# Table of effective electron mass and minimum direct gap for crystals that contain antimony

The table below lists the effective electron mass and minimum direct gap of 6 crystals that contain antimony, all calculated with revTPSS in VASP. For the geometry, an earlier relaxation with PBEsol was used.

```
crystal	structure	electron mass (mₑ)	minimum direct gap (eV)
KSbF6	P4_2/mcm	0.98	5.429
Al5Sb2As2P	R3m	0.33	0.812
Al5SbAs4	R3m	0.31	1.014
AlGa2SbP2	I-4m2	0.12	0.589
AlIn2Sb3	Imm2	0.03	0.471
In4SbP3	I-42m	0.03	0.354
```

The minimum direct gap generally follows the effective electron mass. Crystals with a larger effective electron mass mostly show a larger minimum direct gap, even if not all of them do. Not every crystal fits. Al5Sb2As2P has an effective electron mass of 0.33 mₑ and Al5SbAs4 one of 0.31 mₑ, so the effective electron mass of Al5Sb2As2P is larger. Yet the minimum direct gap of Al5Sb2As2P is smaller: 0.812 eV against 1.014 eV. No crystal in the table exceeds the minimum direct gap of KSbF6, at 5.429 eV, and none falls below that of In4SbP3, at 0.354 eV.